Electron affinity, ionisation energy and minimum direct gap of films with (110) faces that contain oxygen

In this exercise we look at 9 films with (110) faces that contain oxygen. Their electron affinity, ionisation energy and minimum direct gap were calculated with PBEsol, using GPAW 26.7.0, and are listed in the table. The crystal structures were relaxed beforehand with PBE, a different method from the one used for these values.

| crystal | crystal structure | film | electron affinity (eV) | ionisation energy (eV) | minimum direct gap (eV) |
|---|---|---|---|---|---|
| In2Ge2O7(110) | C2/m | 16.0 Å | 5.968 | 7.413 | 1.615 |
| TiO2(110) | rutile | 13.1 Å | 5.338 | 7.413 | 2.075 |
| In2Si2O7(110) | C2/m | 15.7 Å | 5.144 | 7.292 | 2.312 |
| CaV2O6(110) | C2/m | 10.4 Å | 4.883 | 7.276 | 2.402 |
| SiO2(110) | C222_1 | 13.2 Å | 4.924 | 6.540 | 1.615 |
| ZnBeO2(110) | I-42d | 9.1 Å | 3.819 | 6.402 | 2.701 |
| LiNO2(110) | Imm2 | 13.9 Å | 3.992 | 6.000 | 2.031 |
| NbNO(110) | I4_1md | 4.2 Å | 4.566 | 5.585 | 1.018 |
| MgO(110) | rock salt | 10.5 Å | 2.745 | 4.744 | 2.000 |

In most cases, a crystal with a larger electron affinity also has a higher ionisation energy. Against this tendency, NbNO(110) has a larger electron affinity than ZnBeO2(110) (4.566 eV against 3.819 eV) and still a lower ionisation energy (5.585 eV against 6.402 eV).